Listed in this table are 13 point defects in crystals that contain magnesium, together with their maximum shift of a host atom and outward shift of the neighbours. All values were calculated with r2SCAN using VASP.

```
crystal     crystal structure                                                      defect  max. shift of a host atom (Å)  mean outward shift of neighbours (Å)
LiMgAs           half-Heusler                                Mg vacancy, cell of 23 atoms                          0.115                                  0.05
MgCdS2                   R-3m                         Mg-on-Cd antisite, cell of 28 atoms                          0.062                                 -0.06
MgZnO2                     Cm                   O vacancy (site 1 of 6), cell of 35 atoms                          0.312                                 -0.05
Mg2SeS                     Cm            Se-on-S antisite (site 1 of 3), cell of 36 atoms                          0.106                                  0.09
MgMnO3                    R-3                                Mg vacancy, cell of 39 atoms                          0.161                                  0.09
Mg2BeSeS2                P3m1  Se-on-S antisite (next to 3 Be and 1 Mg), cell of 24 atoms                          0.115                                  0.08
SrMg2Bi2                P-3m1                                Mg vacancy, cell of 29 atoms                          0.095                                 -0.03
Mg3Sn              Cu3Au type                         Mg-on-Sn antisite, cell of 32 atoms                          0.019                                  0.02
MgNi4O8                  R-3m                  Ni vacancy (site 2 of 2), cell of 25 atoms                          0.061                                  0.06
Mg6TeSe3S2               P3m1                  Se vacancy (site 3 of 3), cell of 47 atoms                          0.311                                 -0.23
Na2MgPb              P6_3/mmc                                Pb vacancy, cell of 31 atoms                          0.058                                 -0.01
Mg5ZnO6                 P-6m2                   O vacancy (site 2 of 4), cell of 35 atoms                          0.073                                  0.02
MgZn2Te3                 P3m1           Zn-on-Te antisite (site 5 of 6), cell of 36 atoms                          0.155                                 -0.09
```

The values of maximum shift of a host atom lie between 0.019 Å, found for the Mg-on-Sn antisite in Mg3Sn, and 0.312 Å, found for the O vacancy in MgZnO2. Within this set of crystals, the maximum shift of a host atom shows no evident dependence on the outward shift of the neighbours.